A computational survey of lattice parameters a in crystals of the Cu3Au type

The table lists the lattice parameters a of 8 crystals of the Cu3Au type, calculated at the PBE level with VASP. The mean atomic mass is not a computed quantity but follows directly from the chemical formula.

\begin{tabular}{lrr}
\hline
crystal & mean atomic mass (u) & a (Å) \\
\hline
MoC3 & 33 & 3.24 \\
AlAs3 & 63 & 4.24 \\
PbO3 & 64 & 3.56 \\
WS3 & 70 & 3.92 \\
Ga3Mo & 76 & 3.97 \\
Cu3Au & 97 & 3.78 \\
Sn3Se & 109 & 4.75 \\
MoPb3 & 179 & 4.68 \\
\hline
\end{tabular}

A higher mean atomic mass is, for the most part, accompanied by a larger lattice parameter a. This tendency is not without exceptions. Although Cu3Au has the higher mean atomic mass (97 u against 63 u for AlAs3), its lattice parameter a of 3.78 Å is smaller than that of AlAs3, 4.24 Å. The lattice parameter a ranges from 3.24 Å for MoC3 to 4.75 Å for Sn3Se.